## Volume per atom and Young's modulus across crystals that contain aluminium

The table lists the volume per atom and Young's modulus of 13 crystals that contain aluminium, calculated with PBE in Quantum ESPRESSO.

\begin{tabular}{lrrr}
\hline
crystal & structure & volume per atom (Å³) & Young's modulus (GPa) \\
\hline
YAl3N4 & Cmmm & 10.2 & 339.63 \\
Sc3AlN4 & Pmmm & 10.8 & 369.70 \\
Sc4AlN5 & I4/mmm & 11.0 & 371.47 \\
ScAl5N6 & R3 & 11.2 & 244.21 \\
AlGaF6 & R-3 & 12.1 & 102.38 \\
AlB2AsP2 & P3m1 & 15.3 & 204.72 \\
TaNbAl6 & Cmmm & 16.0 & 247.79 \\
ScAl3 & Cu3Au type & 17.3 & 163.09 \\
Al2Au & antifluorite & 18.5 & 101.47 \\
Al4AsP3 & P-43m & 21.5 & 113.65 \\
AlGa2As3 & Imm2 & 23.7 & 100.41 \\
La6AlInN2 & Fm-3m & 26.9 & 105.40 \\
AlGa2Sb3 & P3m1 & 30.0 & 69.33 \\
\hline
\end{tabular}

The Young's modulus ranges from 69.33 GPa for AlGa2Sb3 up to 371.47 GPa for Sc4AlN5. Crystals with a higher Young's modulus mostly have a smaller volume per atom. ScAl3 and AlGaF6 go the other way. ScAl3 has the higher Young's modulus, 163.09 GPa against 102.38 GPa, and still its volume per atom is larger, 17.3 Å³ against 12.1 Å³.